This table brings together 14 crystals of space group R-3 that contain fluorine and their band gap, density and volume per atom. The numbers come from PBE calculations run in SIESTA 5.4.2. Unlike the other columns, the mean atomic mass needs no calculation: it comes straight from the formula.

```
crystal  mean atomic mass (u)  band gap (eV)  density (g/cm³)  volume per atom (Å³)
CsSbF6                   46.1            4.3              4.0                18.953
BaSnF6                   46.3            4.6              5.0                15.448
LiSbF6                   30.3            4.0              3.3                15.391
LiTaF6                   37.7            6.3              4.3                14.597
LiNbF6                   26.7            5.3              3.1                14.357
CuSnF6                   37.0            0.0              4.4                13.921
MnPtF6                   45.5            0.9              5.4                13.895
LiRuF6                   27.7            1.0              3.5                13.045
LiIrF6                   39.1            0.0              5.0                13.017
LiPtF6                   39.5            0.0              5.1                12.818
LiRhF6                   28.0            0.0              3.6                12.771
LiAsF6                   24.5            4.5              3.3                12.352
AlGaF6                   26.3            5.6              3.8                11.561
LiPF6                    19.0            7.3              2.8                11.453
```

Looking down the volume per atom column, the largest value belongs to CsSbF6 (18.953 Å³) and the smallest to LiPF6 (11.453 Å³). A higher mean atomic mass mostly goes with a larger volume per atom here, although the trend is not strict. LiPtF6 goes against this: its mean atomic mass is higher than that of LiNbF6 (39.5 u against 26.7 u), yet its volume per atom is smaller (12.818 Å³ against 14.357 Å³). MnPtF6 and LiSbF6 also go against the trend: MnPtF6 has the higher mean atomic mass (45.5 u against 30.3 u), yet its volume per atom of 13.895 Å³ is smaller than the 15.391 Å³ of LiSbF6. CsSbF6 and MnPtF6 are almost twins in mean atomic mass (46.1 u and 45.5 u) but not in volume per atom, where they reach 18.953 Å³ and 13.895 Å³.